This table gives calculated effective electron mass and band gap for 7 crystals that contain caesium. The method is PW91, and the calculations were done in PySCF. The structures were relaxed with a different method, PBE, before these calculations. The mean atomic mass is given for reference. It is derived from the formula, not computed.

```
crystal,structure,electron mass (mₑ),band gap (eV),mean atomic mass (u)
Cs2Sn2Br3Cl3,P4mm,0.15,0.6,84.93
CsKAgSbCl6,F-43m,0.35,1.3,61.43
Cs3BiSbBr9,P3m1,0.43,2.4,103.47
Cs4SnS4,P-43m,0.45,2.1,86.51
Cs2Te3,Cmc2_1,0.53,0.5,129.72
Cs2Se3,Cmc2_1,0.54,0.7,100.55
Cs4TeSe5,Cm,0.55,0.7,105.41
```

The effective electron mass mostly follows the mean atomic mass. A higher mean atomic mass usually comes with a larger effective electron mass. Not every crystal fits. Cs2Sn2Br3Cl3 has the higher mean atomic mass (84.93 u, against 61.43 u for CsKAgSbCl6) but the smaller effective electron mass (0.15 mₑ, against 0.35 mₑ). Compare Cs2Sn2Br3Cl3 and Cs4SnS4. Their mean atomic masses nearly match at 84.93 u and 86.51 u, while their effective electron masses are 0.15 mₑ and 0.45 mₑ.